For 16 crystals of space group Pm, the formation energy and mean nearest-neighbour distance were calculated with PET-OMat-S+D3(BJ) in UPET, and the results are collected in the table. Mean atomic masses are given for reference. They follow from the chemical formulas and are not results of the calculations.

```
crystal,formation energy (eV/atom),mean atomic mass (u),mean nearest-neighbour distance (Å)
AlInAsP,-0.317,61.9,2.44
InSb3Te4Se2,-0.217,114.8,2.92
Hg4Se3S,-0.142,133.9,2.49
WTeSe,-0.302,130.1,2.60
HfGeSn4N8,-0.157,59.9,1.98
BiSb3S4Br4,-0.676,85.2,2.68
Bi4Se3SCl4,-0.806,103.9,2.81
HfSi2N4,-1.226,41.5,1.78
Y3Al3Sb2N8,-1.016,44.0,2.00
Bi4Sb4Te5SeS6,-0.247,111.6,2.83
Mg3HgSeS3,-1.123,56.1,2.47
Bi4SeS3Cl4,-0.839,96.1,2.74
Al2InBSb4,0.162,83.3,2.50
Al3In2B3N8,-0.759,28.4,1.73
ZrHfSn2S8,-1.090,63.6,2.55
Cs2Ag4IBrCl4,-1.092,87.2,2.76
```

The mean nearest-neighbour distance ranges from 1.73 Å for Al3In2B3N8 to 2.92 Å for InSb3Te4Se2. There is a tendency for a higher mean atomic mass to go with a larger mean nearest-neighbour distance. Hg4Se3S and Cs2Ag4IBrCl4 go against this tendency. The mean atomic mass of Hg4Se3S is higher (133.9 u against 87.2 u), while its mean nearest-neighbour distance is smaller: 2.49 Å against 2.76 Å.